Below are the change in volume per atom and substitution energy of 9 point defects in crystals that contain titanium. All values were calculated with SevenNet-l3i5+D3(BJ) using SevenNet 0.13.0.

```
crystal    crystal structure                      defect  change in volume (%)  substitution energy (eV)
TiSi3O8                 Immm  As-doped, cell of 36 atoms                 18.44                       9.4
SrTiO3      cubic perovskite  Br-doped, cell of 40 atoms                  4.09                       5.3
HfTiCl8                   P2   I-doped, cell of 30 atoms                  2.92                       1.0
ZrTiPb2O6               Pmm2  Cl-doped, cell of 40 atoms                  2.65                       1.8
HfTi3O8                   Cm  Nb-doped, cell of 36 atoms                  1.22                       1.5
ZrHf2TiO8               Pmm2   F-doped, cell of 24 atoms                  0.59                      −0.4
BaTiO3                   R3m   F-doped, cell of 35 atoms                 −0.22                      −1.0
TiSnSe4                 P3m1  As-doped, cell of 24 atoms                 −0.46                       1.3
TiSnS4                  P3m1  Ga-doped, cell of 24 atoms                 −2.78                       0.1
```

The change in volume per atom is largest for As-doped TiSi3O8 and smallest for Ga-doped TiSnS4, with values of 18.44 % and −2.78 %. As a rough rule here, the higher the substitution energy, the larger the change in volume per atom. Nb-doped HfTi3O8 and I-doped HfTiCl8 go against this. The substitution energy of Nb-doped HfTi3O8 is higher (1.5 eV versus 1.0 eV), but its change in volume per atom, 1.22 %, is smaller than the 2.92 % of I-doped HfTiCl8.

The defect energies are for neutral defects, with atoms exchanged with the pure elements.